This table contains 16 hafnium-doped crystals. Their density of states near the Fermi level and substitution energy were computed with r2SCAN in VASP.

```
crystal      crystal structure                      defect  DOS within 0.4 eV of the Fermi level (states/eV per atom)  substitution energy (eV)
YSc2N3                   P-3m1  Hf-doped, cell of 24 atoms                                                       0.09                      -0.5
Y4ScAs5                   I4/m  Hf-doped, cell of 40 atoms                                                       0.11                       0.7
YAuGe                   P6_3mc  Hf-doped, cell of 24 atoms                                                       0.25                       2.1
ZrNb2CN2                  Immm  Hf-doped, cell of 30 atoms                                                       0.35                      -0.1
Zr2PtIr3Si4              P-4m2  Hf-doped, cell of 30 atoms                                                       0.35                       0.5
TiH2                  fluorite  Hf-doped, cell of 48 atoms                                                       0.45                       0.1
TiAu2                   I4/mmm  Hf-doped, cell of 27 atoms                                                       0.49                      -0.5
ZrAlNi                   P-62m  Hf-doped, cell of 27 atoms                                                       0.49                       0.0
Ti2InN                P6_3/mmc  Hf-doped, cell of 32 atoms                                                       0.50                       0.2
SrAg2                     Imma  Hf-doped, cell of 24 atoms                                                       0.51                       2.6
Ti2In5                  P4/mbm  Hf-doped, cell of 28 atoms                                                       0.61                       0.0
ScInCu                P6_3/mmc  Hf-doped, cell of 36 atoms                                                       0.63                       0.7
TiNbAl5Cu               P4/mmm  Hf-doped, cell of 32 atoms                                                       0.64                       0.2
Ti7Nb3Si6                P-62m  Hf-doped, cell of 32 atoms                                                       0.74                      -0.2
NbW2               cubic Laves  Hf-doped, cell of 24 atoms                                                       0.80                      -1.0
Ac3In                 P6_3/mmc  Hf-doped, cell of 24 atoms                                                       1.09                       1.5
```

Within this set, the substitution energy gives no clear indication of the density of states near the Fermi level. The mean density of states near the Fermi level is 0.15 states/eV per atom among the 3 crystals that contain yttrium and 0.59 states/eV per atom among the others.